### Crystals with the fluorite structure: calculated lattice parameter a, shear modulus and density

The table below lists the lattice parameter a, shear modulus and density of 10 crystals with the fluorite structure, calculated with LDA in VASP.

```
crystal  a (Å)  shear modulus (GPa)  density (g/cm³)
HfO2      4.98               127.59           11.286
ZrO2      5.03               116.95            6.421
TiO2      4.74                92.54            4.974
CoSi2     5.29                76.04            5.176
SnO2      5.05                70.81            7.782
YH2       5.11                53.71            4.514
CdF2      5.32                36.61            6.653
RhSn2     6.28                35.86            9.135
PtSn2     6.42                27.96           10.854
AgSn2     6.62                 4.33            7.917
```

At the top of the shear modulus range sits HfO2 with 127.59 GPa. At the bottom is AgSn2 with 4.33 GPa. Where shear modulus is higher, lattice parameter a is usually smaller. Compare HfO2 with TiO2. The shear modulus of HfO2 is higher (127.59 GPa against 92.54 GPa), yet its lattice parameter a (4.98 Å) is larger than that of TiO2 (4.74 Å). Of the crystals in the table, 4 contain oxygen. Their mean shear modulus is 101.97 GPa, compared with 39.09 GPa for the remainder.